# Crystals of space group P-3m1 and their calculated density and volume per atom

For 7 crystals of space group P-3m1, the table gives the density and volume per atom as obtained from r2SCAN+rVV10 calculations carried out with the unnamed code. The mean atomic mass is simply obtained from the formula, whereas the other values come from the calculations.

| crystal | density (g/cm³) | mean atomic mass (u) | volume per atom (Å³) |
|---|---|---|---|
| W2C | 16.9 | 126.56 | 12.41 |
| Ta2N | 15.7 | 125.30 | 13.26 |
| Au2SiO3 | 10.1 | 78.34 | 12.88 |
| Hg2SbP3 | 8.4 | 102.64 | 20.38 |
| La2O3 | 6.7 | 65.16 | 16.24 |
| KSi2Sb3 | 4.8 | 76.76 | 26.65 |
| BaH2 | 4.6 | 46.45 | 16.90 |

As a rule, though not always, a crystal with a higher density has a smaller volume per atom. The trend does not hold for Ta2N and Au2SiO3. With 15.7 g/cm³, Ta2N has the higher density (against 10.1 g/cm³ for Au2SiO3), but its volume per atom is larger: 13.26 Å³ against 12.88 Å³. The mean atomic mass of Ta2N is 125.30 u, while that of Au2SiO3 is 78.34 u. This difference is why Ta2N ends up denser than Au2SiO3, despite its larger volume per atom, since density is the mean atomic mass divided by the volume per atom. The volume per atom ranges from 12.41 Å³ for W2C to 26.65 Å³ for KSi2Sb3.